### Net spin moment per atom, mean nearest-neighbour distance and degree of spin polarisation near the Fermi level of crystals that contain ruthenium

The table below gives the net spin moment per atom, mean nearest-neighbour distance and degree of spin polarisation near the Fermi level of 10 crystals that contain ruthenium. All values come from PBEsol calculations carried out in VASP. The calculations say nothing about whether all of these crystals can be made. Some of them are purely hypothetical.

```
crystal    structure  net moment per atom (μB)  mean nearest-neighbour distance (Å)  degree of spin polarisation (%)
NbCoNiRu        Pmmm                       0.2                                 2.60                                2
Ni3Ru5         Im-3m                       0.1                                 2.53                               20
CoRu2          P-3m1                       0.4                                 2.52                                7
FeRu            Cmmm                       1.5                                 2.52                                2
Co3Ru2Mo        P3m1                       0.5                                 2.50                                5
Co6PdRu         Pmm2                       1.2                                 2.44                               22
Co6NiRu           Pm                       1.3                                 2.44                               37
La2GaRuO6       I4/m                       0.1                                 2.06                               93
NbCrRu2N4       P3m1                       0.2                                 2.06                               28
Ca2HfRuO6       C2/m                       0.2                                 2.06                               99
```

The degree of spin polarisation near the Fermi level and the mean nearest-neighbour distance largely run against each other: where the degree of spin polarisation near the Fermi level is higher, the mean nearest-neighbour distance is usually smaller. Ni3Ru5 and Co3Ru2Mo depart from the trend. With a degree of spin polarisation near the Fermi level of 20 %, Ni3Ru5 exceeds Co3Ru2Mo (5 %), yet the mean nearest-neighbour distance of Ni3Ru5, 2.53 Å, is larger than that of Co3Ru2Mo, 2.50 Å.